Using r2SCAN in VASP, I worked out the c-axis phonon-limited electron mobility at 300 K and lattice parameter a for 10 crystals of space group I-4m2, and these calculated values make up the table below. For the mobility, the bands were fitted to HSE06 in VASP, and the electron–phonon couplings come from a GGA in Quantum ESPRESSO.

| crystal | c-axis phonon-limited electron mobility at 300 K (cm²/(V s)) | a (Å) |
|---|---|---|
| Al2GaSb3 | 3177 | 4.3679 |
| Al2GaBiAs2 | 11252 | 4.1650 |
| Al2GaSbAs2 | 574 | 4.1334 |
| Al2InAsP2 | 388 | 4.0133 |
| Zn2CdSeS2 | 478 | 3.9738 |
| Al2InP3 | 489 | 3.9656 |
| Al2GaAsP2 | 365 | 3.9139 |
| AlGa2P3 | 342 | 3.8607 |
| Zn2BeSeS2 | 459 | 3.7397 |
| Al2BP3 | 156 | 3.6087 |

Broadly speaking, the c-axis phonon-limited electron mobility at 300 K and the lattice parameter a rise together, though there are some exceptions. Al2InP3 goes against this. Its c-axis phonon-limited electron mobility at 300 K is higher than that of Al2InAsP2 (489 cm²/(V s) against 388 cm²/(V s)), yet its lattice parameter a is smaller (3.9656 Å against 4.0133 Å).